Crystals of space group P4/nmm that contain gallium: calculated mean nearest-neighbour distance and density of states near the Fermi level

The table below gives the mean nearest-neighbour distance and density of states near the Fermi level for 7 crystals of space group P4/nmm that contain gallium. All values were obtained from PBE calculations carried out in VASP.

| crystal | mean nearest-neighbour distance (Å) | DOS within 0.2 eV of the Fermi level (states/eV per atom) |
|---|---|---|
| GaCuSi | 2.495 | 0.3 |
| LaZn2GaAs | 2.682 | 0.3 |
| CaZn2Ga2 | 2.673 | 0.3 |
| SrZn2Ga2 | 2.744 | 0.4 |
| GaAuTe2 | 2.888 | 0.4 |
| KZn2Ga2 | 2.812 | 0.5 |
| BaZn2Ga2 | 2.834 | 0.5 |

The mean nearest-neighbour distance ranges from 2.495 Å for GaCuSi to 2.888 Å for GaAuTe2. For the majority of entries, a crystal whose density of states near the Fermi level is higher than that of another also has a larger mean nearest-neighbour distance. This trend is not without exceptions. KZn2Ga2 has a higher density of states near the Fermi level than GaAuTe2 (0.5 states/eV per atom against 0.4 states/eV per atom), yet its mean nearest-neighbour distance is smaller (2.812 Å against 2.888 Å). Along the series CaZn2Ga2 2.673 Å, SrZn2Ga2 2.744 Å, BaZn2Ga2 2.834 Å, in which a single element is replaced by the next member down its group, the mean nearest-neighbour distance increases at every step.